We consider 12 crystals that contain zinc. Their formation energy, minimum direct gap and mean nearest-neighbour distance were calculated with VASP at the optB86b-vdW level and are listed below.

| crystal | structure | formation energy (eV/atom) | minimum direct gap (eV) | mean nearest-neighbour distance (Å) |
|---|---|---|---|---|
| ZnTe | zinc blende | -0.41 | 1.1 | 2.6540 |
| MgZn3TeSe2S | Pm | -0.74 | 0.6 | 2.4641 |
| Ca2ZnO3 | P-6m2 | -2.51 | 1.7 | 2.2215 |
| ZnS | wurtzite | -0.91 | 2.1 | 2.3408 |
| Mg2Zn3SeS4 | R3m | -1.09 | 1.8 | 2.3855 |
| Zn3PbTeSe2S | Pm | -0.50 | 1.2 | 2.5021 |
| ZnSiAsP | I2_12_12_1 | -0.23 | 1.2 | 2.3296 |
| Mg3ZnO4 | Cmmm | -2.61 | 3.4 | 2.1075 |
| Mg2ZnO3 | P-6m2 | -2.45 | 2.4 | 2.0153 |
| Mg3ZnO4 | P4/mmm | -2.61 | 3.5 | 2.1098 |
| Zn3GeTeSe2S | Pm | -0.47 | 1.2 | 2.4663 |
| Zn5Se3S2 | I-4m2 | -0.76 | 1.4 | 2.3990 |

As the mean nearest-neighbour distance increases, the minimum direct gap mostly decreases. ZnS and Ca2ZnO3 form an exception: with mean nearest-neighbour distance values of 2.3408 Å and 2.2215 Å, the minimum direct gap of ZnS (2.1 eV) is larger than that of Ca2ZnO3 (1.7 eV).

Another case that does not follow the tendency concerns Mg2Zn3SeS4 and ZnSiAsP. Mg2Zn3SeS4 has the larger mean nearest-neighbour distance of the two (2.3855 Å compared with 2.3296 Å), whereas its minimum direct gap is larger, at 1.8 eV compared with 1.2 eV for ZnSiAsP. The largest mean nearest-neighbour distance is found for ZnTe and the smallest for Mg2ZnO3.